Calculations with PBE+D3(BJ), carried out in GPAW 26.7.0, yielded the change in volume per atom and distance to the site's neighbours of the 18 arsenic-doped crystals shown in the table.

| crystal | crystal structure | defect | change in volume (%) | mean distance to neighbours (Å) |
|---|---|---|---|---|
| ZrHfSeS3 | P3m1 | As-doped, cell of 24 atoms | -1.2 | 2.689 |
| WMo3TeSe7 | Cm | As-doped, cell of 24 atoms | -1.1 | 2.530 |
| Mo2TeS3 | P-6m2 | As-doped, cell of 36 atoms | -1.3 | 2.557 |
| GaInSeS | P3m1 | As-doped, cell of 32 atoms | -0.1 | 2.572 |
| MoSeS | P3m1 | As-doped, cell of 36 atoms | -0.6 | 2.533 |
| WS2 | P6_3/mmc | As-doped, +3% biaxial strain in the (0001) plane, cell of 24 atoms | -0.6 | 2.547 |
| GaIn3Se3S | P3m1 | As-doped, cell of 32 atoms | -0.7 | 2.462 |
| ZrHfSe3S | P3m1 | As-doped, cell of 24 atoms | -1.5 | 2.660 |
| BiSbTe3 | R-3m | As-doped, cell of 30 atoms | -2.0 | 2.775 |
| Al4TeSe2S | P3m1 | As-doped, cell of 32 atoms | -1.2 | 2.416 |
| ScNbSe2S2 | P3m1 | As-doped, cell of 24 atoms | -0.5 | 2.625 |
| TaWSe2S2 | P3m1 | As-doped, cell of 24 atoms | -0.6 | 2.670 |
| HfSe2 | CdI2 type | As-doped, −1% biaxial strain in the (0001) plane, cell of 27 atoms | -1.0 | 2.642 |
| TiSnTeS3 | P3m1 | As-doped, cell of 24 atoms | -1.4 | 2.624 |
| TaMoSe2S2 | P-6m2 | As-doped, cell of 24 atoms | -0.9 | 2.540 |
| GaIn3TeSe3 | P3m1 | As-doped, cell of 32 atoms | -1.8 | 2.454 |
| MoS2 | P6_3/mmc | As-doped, +3.6% biaxial strain in the (0001) plane, cell of 24 atoms | -1.2 | 2.542 |
| WSe2 | P6_3/mmc | As-doped, cell of 24 atoms | -0.9 | 2.529 |

The distance to the site's neighbours and the change in volume per atom vary largely independently of each other in the table.